# Crystals of two elements and their product of resistivity and mean free path, Drude plasma energy, density and electron–phonon coupling constant

The following table gathers calculated product of resistivity and mean free path, Drude plasma energy, density and electron–phonon coupling constant for 9 crystals of two elements. The calculations were performed in the unnamed plane-wave code at the r2SCAN level.

```json
[
  {"crystal": "TiNi3", "structure": "Cu3Au type", "resistivity × mean free path (×10⁻¹⁶ Ω m²)": 38.21, "Drude plasma energy (eV)": 2.55, "density (g/cm³)": 8.16, "electron–phonon coupling λ": 0.08},
  {"crystal": "AlIr", "structure": "CsCl type", "resistivity × mean free path (×10⁻¹⁶ Ω m²)": 24.37, "Drude plasma energy (eV)": 4.33, "density (g/cm³)": 13.58, "electron–phonon coupling λ": 0.10},
  {"crystal": "Cu2Pt", "structure": "Cmcm", "resistivity × mean free path (×10⁻¹⁶ Ω m²)": 11.81, "Drude plasma energy (eV)": 5.66, "density (g/cm³)": 13.82, "electron–phonon coupling λ": 0.10},
  {"crystal": "Ni2W", "structure": "Cmcm", "resistivity × mean free path (×10⁻¹⁶ Ω m²)": 16.82, "Drude plasma energy (eV)": 3.35, "density (g/cm³)": 13.79, "electron–phonon coupling λ": 0.19},
  {"crystal": "Ti2Cu", "structure": "I4/mmm", "resistivity × mean free path (×10⁻¹⁶ Ω m²)": 16.87, "Drude plasma energy (eV)": 3.54, "density (g/cm³)": 5.80, "electron–phonon coupling λ": 0.30},
  {"crystal": "MoP2", "structure": "C2/m", "resistivity × mean free path (×10⁻¹⁶ Ω m²)": 31.20, "Drude plasma energy (eV)": 2.65, "density (g/cm³)": 5.97, "electron–phonon coupling λ": 0.33},
  {"crystal": "AlRu5", "structure": "P-6m2", "resistivity × mean free path (×10⁻¹⁶ Ω m²)": 7.64, "Drude plasma energy (eV)": 5.95, "density (g/cm³)": 10.86, "electron–phonon coupling λ": 0.38},
  {"crystal": "Al5Ag", "structure": "P4/mmm", "resistivity × mean free path (×10⁻¹⁶ Ω m²)": 7.13, "Drude plasma energy (eV)": 9.58, "density (g/cm³)": 4.16, "electron–phonon coupling λ": 0.42},
  {"crystal": "LiZr", "structure": "CsCl type", "resistivity × mean free path (×10⁻¹⁶ Ω m²)": 10.72, "Drude plasma energy (eV)": 4.17, "density (g/cm³)": 4.28, "electron–phonon coupling λ": 0.64}
]
```

There is a general tendency for the density to be lower in those crystals whose electron–phonon coupling constant is larger. Compare Ni2W with TiNi3. With 0.19 against 0.08, Ni2W has a larger electron–phonon coupling constant, yet its density of 13.79 g/cm³ is higher than the 8.16 g/cm³ of TiNi3. A similar departure is seen for AlRu5 relative to Ti2Cu: with an electron–phonon coupling constant of 0.38 against 0.30, AlRu5 has the larger value, and yet its density is higher, 10.86 g/cm³ compared with 5.80 g/cm³ for Ti2Cu. At 13.82 g/cm³, the density of Cu2Pt is the highest in the table, whereas that of Al5Ag, at 4.16 g/cm³, is the lowest.